Below are defect formation energy and maximum gap near the Fermi level for 13 selenium interstitials. Every value is a calculated result. The calculations used r2SCAN and were run in VASP.

```
crystal        crystal structure                             defect  defect formation energy (eV)  max. gap near the Fermi level (eV)
MgSc2Se4                  spinel  Se interstitial, cell of 29 atoms                         1.393                                1.23
Pb4Se3S                   P4/mmm  Se interstitial, cell of 33 atoms                         1.472                                0.56
Zn3Te2Se                    P3m1  Se interstitial, cell of 25 atoms                         1.816                                1.38
BaSc2Se4O12                  P-1  Se interstitial, cell of 39 atoms                         2.485                                2.64
Zn2Cd2SeS3                    Pm  Se interstitial, cell of 33 atoms                         1.680                                1.47
Zr2Sn2SeS7                    Cm  Se interstitial, cell of 25 atoms                         0.839                                0.41
GeSnSeS                      R3m  Se interstitial, cell of 29 atoms                         1.358                                0.31
In2CuAgTe2Se2                 C2  Se interstitial, cell of 33 atoms                         1.168                                0.37
Al2Se3                        R3  Se interstitial, cell of 31 atoms                         2.930                                0.90
K2Se3                     Cmc2_1  Se interstitial, cell of 31 atoms                         2.328                                0.98
SrSe                   rock salt  Se interstitial, cell of 33 atoms                         2.136                                2.36
Zn5CdTeSe5                    Cm  Se interstitial, cell of 37 atoms                         1.923                                1.40
GeSn2Te2Se                  P3m1  Se interstitial, cell of 25 atoms                         1.389                                0.29
```

- As a rule, the defect formation energy is higher in crystals whose maximum gap near the Fermi level is larger.
- Compare the Se interstitial in Zn2Cd2SeS3 with the Se interstitial in Al2Se3. The maximum gap near the Fermi level is 1.47 eV for the Se interstitial in Zn2Cd2SeS3 and 0.90 eV for the Se interstitial in Al2Se3, so it is larger for the Se interstitial in Zn2Cd2SeS3. The defect formation energy is 1.680 eV for the Se interstitial in Zn2Cd2SeS3 and 2.930 eV for the Se interstitial in Al2Se3, which is lower for the Se interstitial in Zn2Cd2SeS3.
- The defect formation energy is highest for the Se interstitial in Al2Se3 (2.930 eV) and lowest for the Se interstitial in Zr2Sn2SeS7 (0.839 eV).

The workflow treats the defects as neutral. The reference for exchanged atoms is the pure elements.